Results for point defects in crystals that contain niobium: distance to the site's neighbours, substitution energy and change in volume per atom

For 16 point defects in crystals that contain niobium, the distance to the site's neighbours, substitution energy and change in volume per atom were calculated with MACE-MPA-0 using MACE, and the results are given below.

| crystal | crystal structure | defect | mean distance to neighbours (Å) | substitution energy (eV) | change in volume (%) |
|---|---|---|---|---|---|
| ZrNbO4 | P-4m2 | Si-doped, −2.4% biaxial strain in the (001) plane, cell of 24 atoms | 2.156 | -1.7 | -2.7 |
| NbB2 | P6/mmm | Mo-doped, cell of 24 atoms | 2.457 | 1.4 | -1.2 |
| NbNiSi | half-Heusler | Mn-doped, cell of 24 atoms | 2.485 | 0.0 | -0.5 |
| Nb3Pb | Pm-3n | Sb-doped, cell of 32 atoms | 2.946 | -1.7 | -0.3 |
| TaNb3Al12 | P2/m | Ni-doped, cell of 32 atoms | 2.772 | 0.9 | -0.2 |
| Nb3Bi | Pm-3n | Cd-doped, cell of 32 atoms | 2.993 | 0.7 | 0.0 |
| Nb2SnC | P6_3/mmc | O-doped, cell of 32 atoms | 2.265 | -0.8 | 0.1 |
| ZrNbN2 | P-6m2 | C-doped, cell of 36 atoms | 2.251 | 1.5 | 0.3 |
| TaNbN2 | Cmc2_1 | Hf-doped, cell of 32 atoms | 2.246 | -0.6 | 0.5 |
| YNbB4 | Pmmm | Hf-doped, cell of 24 atoms | 2.548 | -0.7 | 0.7 |
| TaNbP2 | C2 | Hf-doped, cell of 36 atoms | 2.557 | -0.5 | 0.7 |
| KNbO3 | P4mm | Rb-doped, cell of 40 atoms | 2.924 | 0.4 | 0.8 |
| TaNbC2 | R-3m | Zr-doped, cell of 28 atoms | 2.299 | -1.0 | 0.9 |
| Nb3B2 | P4/mbm | O-doped, cell of 30 atoms | 2.204 | 0.2 | 1.1 |
| HfNbO4 | P-4m2 | In-doped, cell of 24 atoms | 2.343 | 0.0 | 1.4 |
| ZrHf3Nb2N6 | P3m1 | P-doped, cell of 36 atoms | 2.430 | 1.9 | 2.1 |

No clear tendency links the substitution energy of these crystals to their distance to the site's neighbours. Each defect is neutral, and its energy is defined by exchange of atoms with the pure elements.